Crystals that contain silicon: formation energy and mean nearest-neighbour distance

Below you'll find formation energy and mean nearest-neighbour distance for 10 crystals that contain silicon. These are calculated values. I used GPAW with PBEsol. The mean atomic mass is not a result of the runs. It comes from the formula.

| crystal | formation energy (eV/atom) | mean atomic mass (u) | mean nearest-neighbour distance (Å) |
|---|---|---|---|
| Mg4SiGeO8 (P3m1) | −2.560 | 23.28 | 1.8165 |
| Si2GeSnO8 (Immm) | −2.153 | 31.29 | 1.8313 |
| ZnIn2SiO6 (P-6m2) | −1.715 | 41.91 | 1.9049 |
| La2PtSi6 (Amm2) | −0.575 | 71.27 | 2.5327 |
| CoNiSi (Pnma) | −0.557 | 48.57 | 2.2894 |
| NiPdSiGe (Pmn2_1) | −0.477 | 66.46 | 2.3655 |
| CaSiGe (R3m) | −0.448 | 46.93 | 2.6700 |
| Pt8SiGe3 (P-6m2) | −0.321 | 150.55 | 2.5245 |
| AlW6SiC4 (P-6m2) | 0.088 | 100.51 | 2.2182 |
| Si5Ge2PbC4 (R3) | 0.364 | 45.08 | 2.0250 |

CaSiGe has the largest mean nearest-neighbour distance, at 2.6700 Å. Mg4SiGeO8 has the smallest, at 1.8165 Å. There is a rough trend. A higher mean atomic mass mostly comes with a larger mean nearest-neighbour distance. CaSiGe and AlW6SiC4 are a counterexample. With 100.51 u against 46.93 u, AlW6SiC4 has the higher mean atomic mass. But its mean nearest-neighbour distance is smaller: 2.2182 Å, against 2.6700 Å for CaSiGe.